# Computed mean nearest-neighbour distance and effective electron mass for selected crystals of space group R-3m

We calculated the mean nearest-neighbour distance and effective electron mass for 6 crystals of space group R-3m with r2SCAN in the unnamed plane-wave code. The results are given in the table.

```
crystal     mean nearest-neighbour distance (Å)  electron mass (mₑ)
Sr3P2O8                                  1.7589               0.453
Mg6ZnO7                                  2.1030               0.479
Zr4HfO10                                 2.1974               0.937
GaCuS2                                   2.2062               0.309
KAsO2                                    2.3365               0.375
Cs3K2AgSb2                               3.3369               0.213
```

The largest effective electron mass in the table belonged to Zr4HfO10, at 0.937 mₑ, while Cs3K2AgSb2 had the smallest effective electron mass, at 0.213 mₑ. As a rule, though not without exceptions, the crystals with the larger effective electron mass were those with the smaller mean nearest-neighbour distance. Comparing Zr4HfO10 with Sr3P2O8 gave a counterexample. The effective electron mass of Zr4HfO10, 0.937 mₑ, was larger than that of Sr3P2O8, 0.453 mₑ, whereas its mean nearest-neighbour distance, 2.1974 Å, was larger than the 1.7589 Å found for Sr3P2O8.